Computed density and shortest interatomic distance for crystals that contain calcium

The table below lists the density and shortest interatomic distance of 13 crystals that contain calcium, calculated with r2SCAN in the unnamed code.

\begin{tabular}{lrrr}
\hline
crystal & structure & density (g/cm³) & shortest distance (Å) \\
\hline
CaSi2 & P-3m1 & 2.49 & 2.39 \\
Ba2CaTeO6 & Fm-3m & 6.01 & 1.93 \\
CaAlSiH & P3m1 & 2.29 & 1.73 \\
CaPb & P4/mmm & 6.98 & 3.42 \\
CaO & zinc blende & 2.63 & 2.26 \\
CsCaH3 & cubic perovskite & 3.00 & 2.30 \\
CaHBr & P4/nmm & 3.32 & 2.31 \\
Ca3P2 & P-3m1 & 2.28 & 2.80 \\
CaSe & zinc blende & 2.80 & 2.84 \\
CaTiO3 & cubic perovskite & 3.95 & 1.93 \\
CaO & rock salt & 3.38 & 2.40 \\
K2CaC2O6 & R-3m & 2.63 & 1.29 \\
CaF2 & fluorite & 3.22 & 2.35 \\
\hline
\end{tabular}

Among these crystals, Ca3P2 has the lowest density (2.28 g/cm³) and CaPb the highest (6.98 g/cm³). In this table, shortest interatomic distance and density show no clear relation.